# Crystals that contain vanadium compared by minimum optical phonon frequency, volume per atom and shear modulus

For 9 crystals that contain vanadium, the minimum optical phonon frequency, volume per atom and shear modulus were computed with MACE-MPA-0, using MACE. The results are given in the table.

\begin{tabular}{lrrrr}
\hline
crystal & structure & min. optical phonon at Γ (cm⁻¹) & volume per atom (Å³) & shear modulus (GPa) \\
\hline
VCo3Ni2SiGe2 & Pm & 47.0 & 11.93 & 51 \\
HfTiV2O8 & Cm & 70.5 & 12.85 & 49 \\
Nb3V3S8 & Pm & 71.2 & 18.27 & 48 \\
Hf2VIrO8 & Cmm2 & 92.9 & 11.78 & 80 \\
HfNb2VSi8 & Imm2 & 94.8 & 14.79 & 83 \\
NbV2C3 & P-3m1 & 153.6 & 9.81 & 184 \\
VSi4C5 & Imm2 & 161.3 & 10.82 & 103 \\
VWSi4 & C2/m & 163.9 & 13.18 & 151 \\
VMoSi4 & F222 & 174.3 & 13.03 & 158 \\
\hline
\end{tabular}

The minimum optical phonon frequency and the shear modulus tend to go together in this table: a higher minimum optical phonon frequency usually comes with a higher shear modulus. The trend does not hold for Nb3V3S8 and VCo3Ni2SiGe2. The minimum optical phonon frequency is 71.2 cm⁻¹ for Nb3V3S8 and 47.0 cm⁻¹ for VCo3Ni2SiGe2, while the shear modulus is 48 GPa and 51 GPa respectively, so the shear modulus of Nb3V3S8 is lower.